The following table gives calculated values for the refractive index, effective electron mass and lattice parameter a of 11 crystals with the rock-salt structure. The calculations were carried out in Quantum ESPRESSO 7.5 with PBE.

| crystal | long-wavelength refractive index | electron mass (mₑ) | a (Å) |
|---|---|---|---|
| ZnO | 2.34 | 0.2 | 4.330 |
| AgBr | 2.44 | 0.2 | 5.844 |
| AgI | 2.73 | 0.3 | 6.156 |
| LiH | 2.09 | 0.3 | 4.002 |
| MgS | 2.33 | 0.3 | 5.228 |
| SrTe | 2.44 | 0.4 | 6.713 |
| RbBr | 1.57 | 0.4 | 7.016 |
| CaS | 2.24 | 0.4 | 5.710 |
| NaH | 1.77 | 0.5 | 4.834 |
| RbH | 1.68 | 0.5 | 6.049 |
| KH | 1.65 | 0.5 | 5.692 |

In most cases, a crystal whose effective electron mass is larger has a refractive index that is lower. The tendency does not hold for every pair. Compare SrTe and LiH: SrTe has the larger effective electron mass (0.4 mₑ against 0.3 mₑ), while its refractive index is higher (2.44 against 2.09). The series LiH 2.09, NaH 1.77, KH 1.65, RbH 1.68 is instructive. Only one element changes, moving down a group of the periodic table, but the refractive index does not change in one direction throughout.